Mean nearest-neighbour distance and in-plane Young's modulus across single layers

This memo reports mean nearest-neighbour distance and in-plane Young's modulus for 8 single layers. All values come from SevenNet-0 calculations in SevenNet 0.13.0.

```
crystal    mean nearest-neighbour distance (Å)  in-plane Young's modulus (N/m)
AlBN2                                    1.534                          122.25
GaInO2                                   2.040                           56.42
Hf2BrN2Cl                                2.363                           95.92
GaSe                                     2.483                           51.81
GeSe                                     2.572                           53.21
GaTe                                     2.582                           47.82
BiBrO                                    2.641                           71.93
PbBr2                                    3.082                           11.47
```

The in-plane Young's modulus ranges from 11.47 N/m for PbBr2 up to 122.25 N/m for AlBN2. The in-plane Young's modulus and the mean nearest-neighbour distance mostly move in opposite directions across the table. The trend fails for BiBrO against GaSe: BiBrO leads in in-plane Young's modulus (71.93 N/m against 51.81 N/m), but its mean nearest-neighbour distance is larger (2.641 Å against 2.483 Å).